Below are density of states near the Fermi level and net spin moment per atom for 9 crystals that contain samarium. The values come from PBEsol calculations run in the unnamed code.

```
crystal            DOS within 0.2 eV of the Fermi level (states/eV per atom)  net moment per atom (μB)
NdSmZn2 (Heusler)                                                        3.9                       2.4
NdSmMg2 (Heusler)                                                        4.1                       2.6
SmCoAsF (P4/nmm)                                                         2.4                       1.6
SmClO (P4/nmm)                                                           2.4                       1.7
SmMn2Si2 (I4/mmm)                                                        2.0                       1.8
SmGd (NiAs type)                                                         4.8                       7.0
PaBa2SmO6 (Fm-3m)                                                        0.9                       0.5
SmGa3Pt (I-4m2)                                                          2.1                       1.2
NdSm (NiAs type)                                                         6.9                       5.3
```

Of all entries, NdSm shows the highest density of states near the Fermi level (6.9 states/eV per atom) and PaBa2SmO6 the lowest (0.9 states/eV per atom). Mostly, the density of states near the Fermi level is higher in crystals whose net spin moment per atom is larger. The tendency does not always hold. For SmMn2Si2, the net spin moment per atom is larger than for SmCoAsF (1.8 μB against 1.6 μB), and still its density of states near the Fermi level is lower (2.0 states/eV per atom against 2.4 states/eV per atom). Mean density of states near the Fermi level: 5.0 states/eV per atom for the 3 crystals that contain neodymium, 2.4 states/eV per atom for the others.